## Crystals of space group Pmma that contain fluorine: lattice parameter b and lattice parameter a

With VASP, the lattice parameter b and lattice parameter a were computed at the PBE+U level for 10 crystals of space group Pmma that contain fluorine, which are collected in the following table.

| crystal | b (Å) | a (Å) |
|---|---|---|
| CsSc2CrF10 | 7.570 | 8.10 |
| RbIn2CoF10 | 7.740 | 8.05 |
| RbCrIn2F10 | 7.763 | 8.01 |
| KV2InF10 | 7.529 | 7.94 |
| KCrIn2F10 | 7.779 | 7.92 |
| KScV2F10 | 7.492 | 7.90 |
| CsMn2InF10 | 7.501 | 7.81 |
| RbInNi2F10 | 7.383 | 7.80 |
| RbMn3F10 | 7.287 | 7.74 |
| RbMn2InF10 | 7.525 | 7.74 |

In general, a larger lattice parameter a goes with a larger lattice parameter b in this table, although the relation does not hold for every pair. An exception to this tendency is CsSc2CrF10: its lattice parameter a is larger than that of KCrIn2F10 (8.10 Å against 7.92 Å), yet its lattice parameter b is smaller (7.570 Å against 7.779 Å). Among the listed crystals, the lattice parameter b of KCrIn2F10 is largest and that of RbMn3F10 is smallest, with 7.779 Å and 7.287 Å respectively. Calculations of this kind do not show whether all of these crystals can be made. Some of them exist only on paper.